We calculate minimum direct gaps for 7 crystals of space group Cmc2_1 with HSEsol, running VASP, and list the results below. We take structures that were relaxed beforehand with r2SCAN, not with the method of these calculations. The mean atomic mass follows from the formula of each crystal and is no output of the calculations.

```
crystal   mean atomic mass (u)  minimum direct gap (eV)
ScIn2N3                   52.8                     2.64
MgCd2S3                   57.6                     2.74
MgCd2Te3                 105.3                     1.92
Mg3Ti2O7                  23.4                     4.43
MgCd2Se3                  81.0                     2.07
Cs2S3                     72.4                     2.45
K2S3                      34.9                     2.42
```

The minimum direct gap is largest for Mg3Ti2O7 (4.43 eV) and smallest for MgCd2Te3 (1.92 eV). The table shows the minimum direct gap mostly running against the mean atomic mass: higher mean atomic mass, smaller minimum direct gap. Not every pair follows the pattern. For MgCd2S3 and K2S3, the mean atomic masses are 57.6 u and 34.9 u, so MgCd2S3 has the higher mean atomic mass, yet the minimum direct gaps are 2.74 eV and 2.42 eV, and the minimum direct gap of MgCd2S3 is the larger one. Replacing one element by the next heavier member of its group lowers the minimum direct gap each time: MgCd2S3 2.74 eV, MgCd2Se3 2.07 eV, MgCd2Te3 1.92 eV. Averaged over the 3 crystals that contain cadmium, the minimum direct gap is 2.24 eV, against 2.98 eV for the rest.